For this exercise we calculated the volume per atom, minimum optical phonon frequency and maximum zone-centre phonon frequency without LO shift of 19 crystals of two elements with PET-OMat-S, using UPET 0.3.1, and collected the results in the table.

```
crystal	structure	volume per atom (Å³)	min. optical phonon at Γ (cm⁻¹)	max. phonon at Γ, no LO shift (cm⁻¹)
CuRu7	P4/mmm	13.95	-210.6	235.5
HfO2	P4_2/mnm	12.70	94.2	774.1
CaLi2	I4/mmm	27.25	162.1	307.1
MgAl	Fd-3m	19.47	157.6	261.1
TiAl3	P4/mmm	16.49	79.4	312.5
Cu3Bi	Fm-3m	16.32	74.9	125.6
CeAl4	I4/mmm	20.50	105.6	387.5
AlFe3	Cu3Au type	12.16	221.2	347.6
SiGe3	P-6m2	22.90	51.7	439.4
Co3Pd2	P-3m1	12.82	31.5	276.0
Al7Pt	Fm-3m	15.63	44.1	361.7
RhMo3	P-6m2	15.44	-67.1	223.3
WMo	Cmme	15.99	100.1	244.6
V2S5	Cmmm	22.03	-144.8	381.2
SiGe3	P2/m	22.88	51.9	438.8
NaAu2	P6/mmm	19.72	20.9	156.4
HfW2	cubic Laves	18.41	123.9	267.6
In2Ni	CdI2 type	19.59	55.9	201.3
Al3Co4	I4/mmm	12.19	124.8	358.5
```

The minimum optical phonon frequency ranges from -210.6 cm⁻¹ for CuRu7 to 221.2 cm⁻¹ for AlFe3. We looked for a link between the maximum zone-centre phonon frequency without LO shift and the minimum optical phonon frequency in this table and found none that is clear. The 6 crystals that contain aluminium have a mean minimum optical phonon frequency of 122.1 cm⁻¹, the others one of 26.5 cm⁻¹. Compare CeAl4 and V2S5. The maximum zone-centre phonon frequency without LO shift hardly differs (387.5 cm⁻¹ against 381.2 cm⁻¹), while the minimum optical phonon frequency differs clearly (105.6 cm⁻¹ against -144.8 cm⁻¹).

In the table of phonon frequencies, a negative value stands for an imaginary frequency. Whenever one appears, the structure is not stable in this form.